## Formation energy, volume per atom and density of crystals of space group Amm2 that contain bromine

Shown below are 12 crystals of space group Amm2 that contain bromine with their formation energy, volume per atom and density. All values were calculated with PET-MAD-S 1.6 using UPET.

```
crystal       formation energy (eV/atom)  volume per atom (Å³)  density (g/cm³)
Ag2BrCl                           -0.555                  22.2            6.203
CsPbIBr2                          -1.505                  44.7            4.652
CsGeIBr2                          -1.265                  39.1            4.184
CsSnIBr2                          -1.384                  42.2            4.232
Cs2Sn2Br3Cl3                      -1.571                  36.8            3.830
CsKPb2Br6                         -1.574                  39.7            4.459
Cs4Au4I3Br9                       -1.120                  36.6            5.493
Cu2BrCl                           -0.319                  17.8            5.650
Ag2BrF                            -0.777                  19.7            6.640
NaLiB2Br8                         -1.066                  32.2            2.967
KPbBr3                            -1.539                  38.7            4.173
Cs2Pb2Br3Cl3                      -1.710                  37.8            4.512
```

Crystals with a larger volume per atom tend to have a lower formation energy. CsPbIBr2 and Cs2Pb2Br3Cl3 go against this tendency. The volume per atom of CsPbIBr2 is larger (44.7 Å³ against 37.8 Å³), while its formation energy is higher: -1.505 eV/atom against -1.710 eV/atom. The same holds for CsGeIBr2 and Cs2Sn2Br3Cl3: although CsGeIBr2 has a larger volume per atom, 39.1 Å³ compared with 36.8 Å³, its formation energy (-1.265 eV/atom) is higher than that of Cs2Sn2Br3Cl3 (-1.571 eV/atom). A steady fall in formation energy is seen in CsGeIBr2 -1.265 eV/atom, CsSnIBr2 -1.384 eV/atom, CsPbIBr2 -1.505 eV/atom, where one element moves down its group and the rest stays unchanged. Grouping the table shows a mean formation energy of -1.447 eV/atom among the 7 crystals that contain caesium and of -0.851 eV/atom among the remainder.